**Calculated formation energy, lattice parameter a, elastic constant C12 and elastic constant C11 of crystals with the fluorite structure**

For 14 crystals with the fluorite structure, the formation energy, lattice parameter a, elastic constant C12 and elastic constant C11 were calculated with SevenNet-0 using SevenNet, and the results are gathered in the following table.

| crystal | formation energy (eV/atom) | a (Å) | C12 (GPa) | C11 (GPa) |
|---|---|---|---|---|
| SrCl2 | -2.58 | 7.05 | 20 | 70.8 |
| AuBi2 | -0.06 | 7.07 | 58 | 83.3 |
| AuSb2 | 0.01 | 6.88 | 68 | 85.1 |
| BaF2 | -3.88 | 6.27 | 45 | 97.1 |
| RuSi2 | -0.34 | 5.69 | 159 | 113.0 |
| NiGe2 | -0.22 | 5.75 | 87 | 126.7 |
| CoGe2 | -0.17 | 5.67 | 113 | 126.8 |
| CaF2 | -3.90 | 5.52 | 40 | 141.9 |
| CoNi2 | 0.55 | 5.38 | 144 | 143.5 |
| CoSi2 | -0.48 | 5.36 | 148 | 160.4 |
| CoRh2 | 0.43 | 5.63 | 125 | 203.6 |
| ZrO2 | -3.31 | 5.15 | 116 | 445.3 |
| HfO2 | -3.51 | 5.07 | 117 | 481.9 |
| TiO2 | -2.88 | 4.82 | 113 | 566.4 |

Of all the crystals listed, AuBi2 shows the largest lattice parameter a (7.07 Å), while the smallest lattice parameter a belongs to TiO2 (4.82 Å). On the whole, crystals with a higher elastic constant C11 tend to have a smaller lattice parameter a, although the tendency is not without exceptions. CoRh2 runs against this tendency: its elastic constant C11 of 203.6 GPa is higher than that of CoNi2 (143.5 GPa), yet its lattice parameter a, 5.63 Å, is larger than the 5.38 Å found for CoNi2. The 3 crystals that contain oxygen have a mean lattice parameter a of 5.01 Å, while the remaining ones have a mean of 6.02 Å.